For 9 crystals of four elements we calculated the minimum optical phonon frequency and formation energy with PBE, using VASP, and collected the results in the table below.

```
crystal               min. optical phonon at Γ (cm⁻¹)  formation energy (eV/atom)
LiAg3Br2Cl2 (P4mm)                               -137                       -0.74
Ba3ZnP2O (P4/mmm)                                -119                       -1.28
Mg2Cd2SeS3 (Cmmm)                                  16                       -0.90
Zn3HgSe2S2 (P3m1)                                  23                       -0.56
AlAgSeS (I2_12_12_1)                               23                       -0.69
Al3In2SbAs4 (Cm)                                   38                       -0.32
ScZn2CuSe4 (I-42m)                                 59                       -0.83
AlGaSbP (Pmm2)                                     76                       -0.27
LiCuHBr (R3m)                                     106                       -0.46
```

As a rule, the minimum optical phonon frequency is higher where the formation energy is higher. This is a tendency, not a strict law. Zn3HgSe2S2 and ScZn2CuSe4 are an example where the tendency fails: the formation energy of Zn3HgSe2S2 is higher (-0.56 eV/atom against -0.83 eV/atom), and still its minimum optical phonon frequency, 23 cm⁻¹, is lower than the 59 cm⁻¹ found for ScZn2CuSe4. Of the crystals listed, LiCuHBr has the highest minimum optical phonon frequency (106 cm⁻¹) and LiAg3Br2Cl2 the lowest (-137 cm⁻¹). In the phonon table, a negative frequency stands for an imaginary one. If you see such a value, the structure is not stable in the form given here. Whether all of these crystals can be made is not something these calculations show. A few of them exist only on paper.